Films that contain gold: density of states near the Fermi level and work function

The density of states near the Fermi level and work function below were calculated for 11 films that contain gold with r2SCAN, using VASP. The structures used here were relaxed with PBEsol in advance.

| crystal | crystal structure | film | DOS within 0.2 eV of the Fermi level (states/eV per atom) | work function (eV) |
|---|---|---|---|---|
| Gd10Y5Au3Te12(001) | – | 9 Å, Gd at the surface | 0.49 | 2.9 |
| AuO2(001) | I4_1/amd | 11.8 Å | 0.70 | 6.6 |
| ZrAu2(110) | – | 10 Å, Au at the surface | 0.42 | 4.4 |
| Hf2Au(001) | I4/mmm | 11.6 Å | 1.37 | 4.1 |
| In2Au(111) | antifluorite | 11.3 Å | 0.46 | 4.2 |
| Cu3Au2(0001) | – | 10 Å, Au at the surface | 0.29 | 4.9 |
| ZrCdAu(110) | – | 10 Å, Cd at the surface | 0.80 | 4.1 |
| Cu3Ag5Au(110) | – | 12 Å, Cu at the surface | 0.30 | 4.3 |
| CuAuSn2(010) | Imm2 | 5.2 Å | 0.56 | 4.5 |
| Au5Pt2(311) | – | 9 Å, Pt at the surface | 0.50 | 5.4 |
| InAu2Sb(100) | Pmmn | 4.3 Å | 0.65 | 4.4 |

The highest density of states near the Fermi level belongs to Hf2Au(001) (1.37 states/eV per atom), the lowest to Cu3Au2(0001) (0.29 states/eV per atom). In this table, work function and density of states near the Fermi level show no clear relation. The 3 crystals that contain copper have a mean density of states near the Fermi level of 0.38 states/eV per atom. The others average 0.67 states/eV per atom.